**Table of crystals that contain titanium with formation energy, volume per atom and density**

The following table holds formation energy, volume per atom and density of 9 crystals that contain titanium, as computed with SevenNet-l3i5 in SevenNet. Unlike the other columns, the mean atomic mass is read off the formula rather than computed.

```
crystal        structure  mean atomic mass (u)  formation energy (eV/atom)  volume per atom (Å³)  density (g/cm³)
LaTiO3              Pnma                  47.0                     -3.2348                 12.54              6.2
LuTiSi2O7           C2/c                  35.5                     -2.9961                 12.04              4.9
Rb2TiAgF6          Fm-3m                  44.1                     -2.7490                 17.82              4.1
BaTi2PbO6           Imm2                  53.6                     -2.6998                 13.32              6.7
TiSi3O8             C222                  21.7                     -2.6123                  9.47              3.8
Sr2TiNbSe6        P4/mmm                  79.0                     -1.2047                 26.42              5.0
HfTi2Pb3S9          Cmmm                  79.0                     -0.8766                 23.16              5.7
TiNbAl2             Amm2                  48.7                     -0.3840                 16.56              4.9
TiCoBi      half-Heusler                 105.3                     -0.2855                 18.41              9.5
```

Among these crystals, TiCoBi shows the highest formation energy (-0.2855 eV/atom), while LaTiO3 shows the lowest (-3.2348 eV/atom). The mean atomic mass and the formation energy tend to rise together here: a higher mean atomic mass usually comes with a higher formation energy. Not every pair follows the pattern. For LaTiO3 and TiSi3O8, the mean atomic masses are 47.0 u and 21.7 u, so LaTiO3 has the higher mean atomic mass, yet the formation energies are -3.2348 eV/atom and -2.6123 eV/atom, and the formation energy of LaTiO3 is the lower one. Averaged over the 4 crystals that contain oxygen, the formation energy is -2.8857 eV/atom, against -1.1000 eV/atom for the rest.